**Computed band gaps for crystals that contain oxygen**

For this table we took 10 crystals that contain oxygen and ran SCAN calculations in VASP 6.6.1 to get their band gaps. The geometries came from an earlier relaxation with PBE. The mean atomic mass column came from the formulas, not from the calculations.

| crystal | band gap (eV) | mean atomic mass (u) |
|---|---|---|
| AlGaO3 (R-3) | 4.40 | 28.9 |
| Sr2TiSnO6 (Fm-3m) | 3.47 | 43.8 |
| Y6TaNbO14 (C2/m) | 3.38 | 46.9 |
| NaSbO3 (R-3) | 3.10 | 38.5 |
| HfTiPb2O6 (R3m) | 3.00 | 73.7 |
| Li8WSnO8 (P-1) | 2.63 | 27.0 |
| NbRuO4 (Cmmm) | 0.00 | 43.0 |
| HfIrRu2O8 (Pmmm) | 0.00 | 58.4 |
| Ca2TiCrO6 (P4/mmm) | 0.00 | 27.6 |
| Ba2NbAsO6 (P4/mmm) | 0.00 | 53.8 |

We looked for a link between band gap and mean atomic mass and, for these crystals, did not find a clear one.